For 12 point defects in crystals that contain nitrogen, the table gives the change in volume per atom and distance to the site's neighbours that GFN1-xTB calculations in tblite 0.8.0 yield.

```json
[
  {"crystal": "Si3N4", "crystal structure": "I-43d", "defect": "Se-doped, cell of 28 atoms", "change in volume (%)": 5.3, "mean distance to neighbours (Å)": 2.2776},
  {"crystal": "BN", "crystal structure": "zinc blende", "defect": "Zn-doped, cell of 54 atoms", "change in volume (%)": 2.9, "mean distance to neighbours (Å)": 1.8031},
  {"crystal": "Ti2CN", "crystal structure": "P4/mmm", "defect": "Se-doped, cell of 32 atoms", "change in volume (%)": 5.0, "mean distance to neighbours (Å)": 2.3501},
  {"crystal": "Ti8CN3", "crystal structure": "P-4m2", "defect": "B-doped, cell of 24 atoms", "change in volume (%)": 1.4, "mean distance to neighbours (Å)": 2.1709},
  {"crystal": "AlB5N6", "crystal structure": "R3", "defect": "O-doped, cell of 48 atoms", "change in volume (%)": 1.1, "mean distance to neighbours (Å)": 1.5953},
  {"crystal": "Ti6CN5", "crystal structure": "C2/m", "defect": "F-doped, cell of 24 atoms", "change in volume (%)": 2.1, "mean distance to neighbours (Å)": 2.2290},
  {"crystal": "TiVCN", "crystal structure": "R3m", "defect": "25% O", "change in volume (%)": 0.5, "mean distance to neighbours (Å)": 2.0734},
  {"crystal": "B3PN2", "crystal structure": "P3m1", "defect": "C-doped, cell of 24 atoms", "change in volume (%)": -0.5, "mean distance to neighbours (Å)": 1.6370},
  {"crystal": "Ti4CN3", "crystal structure": "Pmmm", "defect": "8.33% Cl", "change in volume (%)": 4.3, "mean distance to neighbours (Å)": 2.3253},
  {"crystal": "TiN", "crystal structure": "I4/mmm", "defect": "12.5% C, −0.75% biaxial strain in the (001) plane", "change in volume (%)": 0.7, "mean distance to neighbours (Å)": 2.0970},
  {"crystal": "B7P3N4", "crystal structure": "R3m", "defect": "8.33% C", "change in volume (%)": -0.1, "mean distance to neighbours (Å)": 1.6645},
  {"crystal": "ScTi3N4", "crystal structure": "Cmmm", "defect": "6.25% C", "change in volume (%)": 0.6, "mean distance to neighbours (Å)": 2.1068}
]
```

When we move to crystals whose change in volume per atom is larger, the distance to the site's neighbours mostly becomes larger too. Compare Zn-doped BN with ScTi3N4 with 6.25% C: the change in volume per atom is 2.9 % for Zn-doped BN and 0.6 % for ScTi3N4 with 6.25% C, while the distance to the site's neighbours is 1.8031 Å and 2.1068 Å. So the crystal with the larger change in volume per atom here has the smaller distance to the site's neighbours. The smallest change in volume per atom belongs to C-doped B3PN2 (-0.5 %), the largest change in volume per atom to Se-doped Si3N4 (5.3 %).